### Results for the minimum direct gaps of crystals of space group P3m1

We calculated the minimum direct gaps of 8 crystals of space group P3m1 with r2SCAN, using GPAW, and collected the results in the table below. Structural relaxation had been performed beforehand with PBEsol. The column for mean atomic mass followed from the composition alone and did not depend on the calculations.

| crystal | minimum direct gap (eV) | mean atomic mass (u) |
|---|---|---|
| LuYO3 | 5.1 | 62.37 |
| Ga3InAsP3 | 1.1 | 61.48 |
| YInO3 | 2.6 | 50.34 |
| Li3Ag3BrCl5 | 2.1 | 50.13 |
| AlGa5P6 | 1.9 | 46.79 |
| ScGa2N3 | 2.6 | 37.74 |
| TiSiC2 | 1.3 | 24.99 |
| ScAl4BN6 | 2.7 | 20.64 |

We found no systematic connection between the mean atomic mass and the minimum direct gap here. The crystals LuYO3 and Ga3InAsP3 had nearly the same mean atomic mass (62.37 u and 61.48 u) but clearly different values of minimum direct gap (5.1 eV and 1.1 eV).